**Minimum direct gaps of crystals that contain bromine**

Calculations with optB86b-vdW in VASP gave the minimum direct gaps of 7 crystals that contain bromine. The table below shows the results. The crystal structures had been relaxed with r2SCAN before these calculations. The mean atomic mass is not a calculated result. It follows from the chemical formula.

| crystal | structure | minimum direct gap (eV) | mean atomic mass (u) |
|---|---|---|---|
| RbK2BiBr6 | Fm-3m | 3.41 | 85.21 |
| In4Br7 | R-3m | 2.34 | 92.60 |
| Na2ZnBr4 | Pnma | 3.76 | 61.57 |
| CsPbBr3 | cubic perovskite | 1.68 | 115.96 |
| K2AgSbBr6 | Fm-3m | 1.91 | 78.72 |
| PbHBrO | Pnma | 3.15 | 76.03 |
| CsSnBr3 | cubic perovskite | 0.55 | 98.27 |

Crystals with a larger minimum direct gap mostly have a lower mean atomic mass. Compare RbK2BiBr6 and K2AgSbBr6. The minimum direct gap is 3.41 eV for RbK2BiBr6 and 1.91 eV for K2AgSbBr6. The mean atomic mass is 85.21 u for RbK2BiBr6 and 78.72 u for K2AgSbBr6. So RbK2BiBr6 has the larger minimum direct gap but the higher mean atomic mass.

The calculations say nothing about whether every crystal here can be made. Some have so far been described only on paper.